# Table of computed minimum direct gaps for crystals of four elements

We compute the minimum direct gaps of 13 crystals of four elements with PBEsol0, using PySCF 2.15.1, and collect the results in the table below. The geometries stem from an earlier relaxation at the PBEsol level. The mean atomic mass does not come from the calculations but follows directly from the formula.

| crystal | structure | minimum direct gap (eV) | mean atomic mass (u) |
|---|---|---|---|
| TlGeI2Br | Cm | 2.0 | 122.1 |
| Zn2HgTe2Se | P3m1 | 0.5 | 110.9 |
| CsGeI2Br | Cm | 1.9 | 107.8 |
| SrCdAsI | Pmm2 | 2.6 | 100.5 |
| RbGeI2Br | Cm | 1.9 | 98.4 |
| AuCSN | P6_3mc | 2.6 | 63.8 |
| Ga3InAsP3 | P3m1 | 2.1 | 61.5 |
| AlGa3As2P2 | P-4m2 | 2.6 | 56.0 |
| YScIn2N4 | P3m1 | 2.4 | 52.4 |
| ScGaIn2N4 | P3m1 | 2.2 | 50.0 |
| ScAlIn2N4 | P3m1 | 2.6 | 44.7 |
| CuCSN | P6_3mc | 4.0 | 30.4 |
| LiCSN | P6_3mc | 6.4 | 16.3 |

The mean atomic mass and the minimum direct gap run in opposite directions: where the mean atomic mass is higher, the minimum direct gap is usually smaller. The trend does not hold for SrCdAsI and ScGaIn2N4. Although the mean atomic mass of SrCdAsI is higher (100.5 u against 50.0 u), its minimum direct gap is larger (2.6 eV against 2.2 eV). The 3 crystals that contain sulfur have a mean minimum direct gap of 4.3 eV, and the remaining ones a mean minimum direct gap of 2.1 eV. Of all entries, LiCSN shows the largest minimum direct gap, at 6.4 eV, while Zn2HgTe2Se shows the smallest minimum direct gap, at 0.5 eV.